Listed here are 9 point defects in crystals that contain nickel with their maximum atomic spin moment and density of states near the Fermi level. I obtained every value from r2SCAN+rVV10 calculations run in the unnamed plane-wave code. All structures used here had first been relaxed with r2SCAN.

```
crystal,crystal structure,defect,max. spin moment of an atom (μB),DOS within 0.4 eV of the Fermi level (states/eV per atom)
Ni4PdPt2,R3m,25% Al,1.03,0.7
LiNiP2O7,C2,"P vacancy, cell of 32 atoms",1.60,0.2
Ni8Ge,I4/mmm,"Fe-doped, cell of 27 atoms",3.10,1.0
AlNi7,Fm-3m,"Ni vacancy (next to 12 Ni), cell of 31 atoms",0.96,0.9
Ni3Pt,Cu3Au type,"Pd-doped, cell of 32 atoms",0.93,1.1
Ni9Sn2Sb,P4/mmm,"Fe-doped, cell of 48 atoms",2.79,0.6
La3Ni2O6,I4/mmm,"S-doped, cell of 33 atoms",1.25,0.2
NiPt3,Cu3Au type,"Ru-doped, cell of 32 atoms",1.64,1.1
MnNi3,Cu3Au type,"Pt-doped, cell of 32 atoms",3.64,0.7
```

Pt-doped MnNi3 has the largest maximum atomic spin moment in the table, at 3.64 μB, and Pd-doped Ni3Pt the smallest, at 0.93 μB. In this set, knowing the density of states near the Fermi level of a crystal tells little about its maximum atomic spin moment. Mean maximum atomic spin moment: 1.20 μB for the 3 crystals that contain platinum, 2.22 μB for the rest.